Calculated elastic constant C44, elastic constant C12 and effective electron mass for crystals that contain sodium

We calculated the elastic constant C44, elastic constant C12 and effective electron mass of 8 crystals that contain sodium with PBE. The calculations were run in CP2K 2026.2, and the results are collected in the table below.

```
crystal	C44 (GPa)	C12 (GPa)	electron mass (mₑ)
CsNaPb2F6 (R3)	15	29	0.7
NaLaTi2O6 (P4/mmm)	85	89	0.6
NaYS2 (R-3m)	24	27	0.6
NaInF4 (R-3m)	29	62	0.6
CsNaCl2 (R-3m)	11	11	0.4
NaCl (rock salt)	12	10	0.4
NaBr (rock salt)	10	8	0.3
NaSbS2 (R-3m)	26	25	0.2
```

- The highest elastic constant C12 in the table belongs to NaLaTi2O6 (89 GPa). The lowest elastic constant C12 belongs to NaBr (8 GPa).
- The elastic constant C44 and the elastic constant C12 tend to go together here. Where the elastic constant C44 is higher, the elastic constant C12 is mostly higher as well.
- Compare NaSbS2 with CsNaPb2F6: the elastic constant C44 of NaSbS2 is higher (26 GPa against 15 GPa), while its elastic constant C12 is lower (25 GPa against 29 GPa). This runs against the tendency.